The following table contains calculated change in volume per atom and density of states near the Fermi level for 11 point defects in crystals that contain arsenic. The calculations were done with PBE in the unnamed code.

| crystal | crystal structure | defect | change in volume (%) | DOS within 0.4 eV of the Fermi level (states/eV per atom) |
|---|---|---|---|---|
| CoAs | Pnma | Sn-doped, cell of 32 atoms | 1.4 | 0.6 |
| CuAsS | Pnma | Se-doped, cell of 24 atoms | 1.4 | 0.1 |
| LaOs4As12 | Im-3 | Zn-doped, cell of 34 atoms | 0.5 | 0.3 |
| In2AsN | R3m | 7.14% Cd, −2% biaxial strain in the (0001) plane | 0.3 | 0.2 |
| FeMoAs2 | Pmn2_1 | 25% W | 0.2 | 0.7 |
| NaLiSn4As4 | P2/m | Ga-doped, cell of 30 atoms | 0.1 | 0.3 |
| LaAs | rock salt | 3.7% Ca | −0.1 | 0.2 |
| GaInSbAs | R3m | Sn-doped, cell of 28 atoms | −0.3 | 0.2 |
| GaAs | NiAs type | Si-doped, cell of 36 atoms | −0.4 | 0.5 |
| In8AsN7 | Cm | 6.25% Zn | −0.5 | 0.1 |
| BaPd2As2 | I4/mmm | Y-doped, cell of 25 atoms | −2.9 | 0.4 |

In this table I see no clear relation between the density of states near the Fermi level and the change in volume per atom.